Each of the 6 point defects in crystals that contain calcium below is given with its outward shift of the neighbours, maximum shift of a host atom and defect formation energy. These were calculated with PET-OMat-S in UPET 0.3.1.

```
crystal,crystal structure,defect,mean outward shift of neighbours (Å),max. shift of a host atom (Å),defect formation energy (eV)
Ca3In2As4,Pnnm,"In-on-As antisite (6-fold site), cell of 36 atoms",0.14,0.41,2.2
CaTi4P6O24,R-3,"Ti vacancy (site 1 of 2), cell of 34 atoms",0.10,0.27,16.5
Ca3As2P,P-62m,"As-on-P antisite, cell of 36 atoms",0.06,0.06,0.1
CaGa2,P6_3/mmc,"Ca vacancy, cell of 23 atoms",-0.07,0.13,0.4
CaMg4Hf,P-6m2,"Mg vacancy (site 2 of 3), cell of 35 atoms",-0.12,0.22,0.7
CaCN2,R-3m,"C vacancy, −0.5% biaxial strain in the (0001) plane, cell of 31 atoms",-0.61,0.61,3.4
```

Crystals with a larger maximum shift of a host atom mostly have a higher defect formation energy too. Compare the In-on-As antisite in Ca3In2As4 and the Ti vacancy in CaTi4P6O24. The maximum shift of a host atom is larger for the In-on-As antisite in Ca3In2As4 (0.41 Å) than for the Ti vacancy in CaTi4P6O24 (0.27 Å). The defect formation energy is lower for the In-on-As antisite in Ca3In2As4 (2.2 eV) than for the Ti vacancy in CaTi4P6O24 (16.5 eV). The defect formation energy ranges from 0.1 eV for the As-on-P antisite in Ca3As2P to 16.5 eV for the Ti vacancy in CaTi4P6O24. Each defect is neutral. Its energy assumes atoms are exchanged with the pure elements.